### Crystals that contain cobalt: density and mean nearest-neighbour distance

The table below lists density and mean nearest-neighbour distance for 11 crystals that contain cobalt. These are calculated values, obtained with PBE using CP2K. The mean atomic mass is listed for reference. It is fixed by the formula rather than computed.

| crystal | structure | density (g/cm³) | mean nearest-neighbour distance (Å) | mean atomic mass (u) |
|---|---|---|---|---|
| CoN | zinc blende | 6.28 | 1.8436 | 36.5 |
| CdCo2O4 | spinel | 6.45 | 1.9785 | 42.0 |
| Co2PdSi6 | P-3m1 | 5.20 | 2.3113 | 43.6 |
| CoPdRuSi6 | Imm2 | 5.54 | 2.3456 | 48.3 |
| CoNiPt2Si4 | Pm | 9.36 | 2.3566 | 77.5 |
| CoNi2AuGe4 | Pm | 9.22 | 2.3977 | 83.0 |
| CoPdSi2 | P2_1 | 7.29 | 2.4037 | 55.4 |
| TiCo6Ge6 | P6/mmm | 8.14 | 2.4563 | 64.4 |
| HfCo2RhIr3As4 | Amm2 | 12.77 | 2.4611 | 116.0 |
| Zr2CoCu | Pm | 7.43 | 2.6635 | 76.2 |
| Hf5CoSn3 | P6_3/mcm | 11.57 | 2.7854 | 145.3 |

The highest density in the table belongs to HfCo2RhIr3As4 (12.77 g/cm³), and the lowest to Co2PdSi6 (5.20 g/cm³). In most cases, a crystal whose mean atomic mass is higher also has a density that is higher. An example that does not fit is Co2PdSi6 against CoN: 43.6 u against 36.5 u in mean atomic mass, but 5.20 g/cm³ against 6.28 g/cm³ in density, so the density of Co2PdSi6 is lower. Comparing the two, Co2PdSi6 has the heavier atoms but the lower density. That is because its volume per atom of 13.93 Å³ is larger than the 9.65 Å³ of CoN, and density is the mean atomic mass divided by this volume. CdCo2O4 and CoPdRuSi6 break the pattern as well. Although CoPdRuSi6 has the higher mean atomic mass (48.3 u, compared with 42.0 u for CdCo2O4), its density of 5.54 g/cm³ is lower than the 6.45 g/cm³ of CdCo2O4. The atoms of CoPdRuSi6 are heavier than those of CdCo2O4, yet CoPdRuSi6 is the less dense of the two. The reason is that they take up more room: the volume per atom is 14.50 Å³ for CoPdRuSi6 against 10.82 Å³ for CdCo2O4. Since density is mean atomic mass over volume per atom, the extra volume outweighs the extra mass. If you take only the 3 crystals that contain palladium, their mean density is 6.01 g/cm³. For the others it is 8.90 g/cm³. PBE usually gives volumes slightly larger than measured ones, and so densities that are slightly too low.